## Comparison of outward shift of the neighbours, density of states near the Fermi level and defect formation energy across tantalum vacancies

For 6 tantalum vacancies, the outward shift of the neighbours, density of states near the Fermi level and defect formation energy were calculated with r2SCAN+rVV10, using the unnamed plane-wave code, and the results are collected in the following table.

```
crystal	crystal structure	defect	mean outward shift of neighbours (Å)	DOS within 0.4 eV of the Fermi level (states/eV per atom)	defect formation energy (eV)
TaS2	R3m	Ta vacancy (site 1 of 2), cell of 23 atoms	-0.06	0.48	1.126
Ta4Co3	P6/mmm	Ta vacancy (15-fold site), cell of 27 atoms	0.02	0.94	3.809
TaWSe2S2	P3m1	Ta vacancy, cell of 23 atoms	0.04	0.24	4.574
TaNb4N5	P-6m2	Ta vacancy, cell of 39 atoms	0.07	0.19	4.120
Ta3Nb	Fm-3m	Ta vacancy (next to 8 Ta), cell of 31 atoms	-0.15	1.17	3.217
TaSn2	I4/mcm	Ta vacancy, cell of 23 atoms	0.00	0.57	1.419
```

Of the crystals listed, the Ta vacancy in TaNb4N5 has the largest outward shift of the neighbours (0.07 Å), while the Ta vacancy in Ta3Nb has the smallest outward shift of the neighbours (−0.15 Å). The outward shift of the neighbours and the density of states near the Fermi level are seen to move in opposite directions in most cases, so that crystals with a larger outward shift of the neighbours tend to show a lower density of states near the Fermi level. The trend does not hold for the Ta vacancy in Ta4Co3 and the Ta vacancy in TaS2: although the Ta vacancy in Ta4Co3 has the larger outward shift of the neighbours of the two (0.02 Å against −0.06 Å), its density of states near the Fermi level of 0.94 states/eV per atom is higher than the 0.48 states/eV per atom of the Ta vacancy in TaS2.